## Electron affinity, minimum direct gap and ionisation energy in a set of films with (11-20) faces

Below are the electron affinity, minimum direct gap and ionisation energy of 10 films with (11-20) faces. All values were calculated with vdW-DF-cx in SIESTA. The calculations used crystal structures that had been relaxed beforehand with PBE.

\begin{tabular}{lrrrrr}
\hline
crystal & crystal structure & film & electron affinity (eV) & minimum direct gap (eV) & ionisation energy (eV) \\
\hline
InCuO2(11-20) & R-3m & 6.7 Å & 4.49 & 0.326 & 4.8 \\
CdHgSeS(11-20) & P3m1 & 8.6 Å & 4.46 & 1.387 & 5.8 \\
ZnBe3Te2S2(11-20) & R3m & 5.8 Å & 4.23 & 1.444 & 5.7 \\
ZnSiN2(11-20) & R3m & 9.2 Å & 4.14 & 1.204 & 5.3 \\
Ga3AsP2(11-20) & P3m1 & 7.9 Å & 3.94 & 1.575 & 5.1 \\
Al4SiC2(11-20) & R-3m & 7.1 Å & 3.79 & 0.565 & 4.1 \\
MgZn2Te3(11-20) & P3m1 & 6.7 Å & 3.19 & 2.179 & 5.4 \\
AlN(11-20) & wurtzite & 7.8 Å & 2.97 & 2.747 & 5.7 \\
AlBN2(11-20) & P3m1 & 7.1 Å & 2.92 & 2.142 & 5.0 \\
CsRbICl(11-20) & R3m & 7.7 Å & 1.19 & 3.594 & 4.8 \\
\hline
\end{tabular}

The minimum direct gap and the electron affinity tend to move in opposite directions: a larger minimum direct gap usually goes with a smaller electron affinity. The tendency does not hold for ZnBe3Te2S2(11-20) and Al4SiC2(11-20). Although the minimum direct gap of ZnBe3Te2S2(11-20) is larger (1.444 eV against 0.565 eV), its electron affinity is larger (4.23 eV against 3.79 eV). The minimum direct gap of CsRbICl(11-20), 3.594 eV, is the largest value in the table, and that of InCuO2(11-20), 0.326 eV, is the smallest.